**Density of states near the Fermi level and defect formation energy for a set of point defects in crystals that contain carbon**

Each row gives one of 10 point defects in crystals that contain carbon. The columns hold the density of states near the Fermi level and defect formation energy, as calculated with PBEsol in GPAW 26.7.0.

| crystal | crystal structure | defect | DOS within 0.4 eV of the Fermi level (states/eV per atom) | defect formation energy (eV) |
|---|---|---|---|---|
| Si3Ge2C | Imm2 | Ge-on-Si antisite (next to 1 C), cell of 30 atoms | 0.100 | 0.3 |
| Zr2Hf2C3N | R3m | C-on-N antisite, cell of 32 atoms | 0.157 | 2.0 |
| YCI | – | Y vacancy, sheet, cell of 23 atoms | 0.228 | 4.6 |
| Si2Ge5C | P3m1 | Ge vacancy (site 2 of 5), cell of 31 atoms | 0.232 | 1.5 |
| Zr3NbC4 | R-3m | C vacancy (next to 3 Nb and 3 Zr), cell of 31 atoms | 0.260 | 1.0 |
| Hf3MoC4 | R-3m | Mo-on-Hf antisite (site 1 of 2), cell of 32 atoms | 0.275 | 2.1 |
| Nb2CO | R-3m | Nb vacancy, cell of 27 atoms | 0.317 | 0.8 |
| WSiC2 | P6_3mc | Cu interstitial, cell of 33 atoms | 0.366 | 1.2 |
| Ta2C | CdI2 type | Ta vacancy, −1.5% biaxial strain in the (0001) plane, cell of 26 atoms | 0.390 | 4.4 |
| TaNbC | P3m1 | O interstitial, cell of 28 atoms | 0.408 | -3.0 |

The highest defect formation energy here is 4.6 eV, for the Y vacancy in YCI. The lowest is -3.0 eV, for the O interstitial in TaNbC. Knowing the density of states near the Fermi level of a crystal in this table says little about its defect formation energy. The defects are neutral. Their energies are for atoms exchanged with the pure elements.